The densities of states near the Fermi level of crystals of four elements from calculation

Here we turn to 7 crystals of four elements. Their densities of states near the Fermi level, as listed in the table, come from calculations with LAK performed in VASP. Before these calculations, all structures were relaxed with rVV10. As for the mean atomic mass, it follows from the formula alone and is not a product of the calculations.

| crystal | DOS within 0.2 eV of the Fermi level (states/eV per atom) | mean atomic mass (u) |
|---|---|---|
| HfCuGe2O5 (P3m1) | 0.18 | 51.9 |
| GaGe2SbTe5 (P3m1) | 0.27 | 108.3 |
| ReMoTe2S2 (P3m1) | 0.50 | 100.2 |
| TaMoTe2S2 (P3m1) | 0.52 | 99.4 |
| PtMoTe2S2 (P3m1) | 0.52 | 101.7 |
| TaFeSe2S2 (P-6m2) | 0.65 | 76.5 |
| FeSbSe2S2 (P-6m2) | 0.68 | 66.6 |

No clear relation between mean atomic mass and density of states near the Fermi level emerges from this table. Of the crystals listed, FeSbSe2S2 has the highest density of states near the Fermi level, at 0.68 states/eV per atom, and HfCuGe2O5 the lowest, at 0.18 states/eV per atom.